### Computed volume per atom and effective hole mass, crystals that contain hydrogen

Listed below are 17 crystals that contain hydrogen with their volume per atom and effective hole mass. All values were calculated with PBEsol, using ABINIT 10.8.3.

| crystal | structure | volume per atom (Å³) | hole mass (mₑ) |
|---|---|---|---|
| AlGaH6 | Imma | 11.89 | 0.51 |
| LuYH6O6 | P-6 | 8.19 | 1.01 |
| AlH3 | R-3c | 8.03 | 1.05 |
| LaYH6O6 | P-6 | 9.11 | 1.00 |
| Mg3H3N | Pm-3m | 10.55 | 1.32 |
| Mg3PH3 | Pm-3m | 15.71 | 0.70 |
| YScH6O6 | P-6 | 7.85 | 1.05 |
| Ca3PH3 | Pm-3m | 21.96 | 1.72 |
| Mg3SbH3 | Pm-3m | 20.17 | 0.56 |
| InHF2 | P4/mmm | 16.31 | 0.57 |
| Mg3AsH3 | Pm-3m | 16.81 | 0.65 |
| SrAlGeH | P3m1 | 18.74 | 0.58 |
| AlGa3H12 | R-3m | 12.08 | 0.43 |
| Li8PH2N | I-4 | 11.78 | 1.69 |
| Li4PH | I4_1/a | 13.99 | 1.27 |
| CaLiH3 | cubic perovskite | 9.15 | 0.25 |
| Al3GaH12 | R-3m | 11.69 | 0.60 |

- The smallest volume per atom is that of YScH6O6, 7.85 Å³. The largest is that of Ca3PH3, 21.96 Å³.
- There is no clear relation between the effective hole mass and the volume per atom in this table.
- Mean volume per atom: 8.38 Å³ for the 3 crystals that contain yttrium, 14.20 Å³ for the rest.

These calculations say nothing about whether each crystal can be made. Some have only ever existed on paper.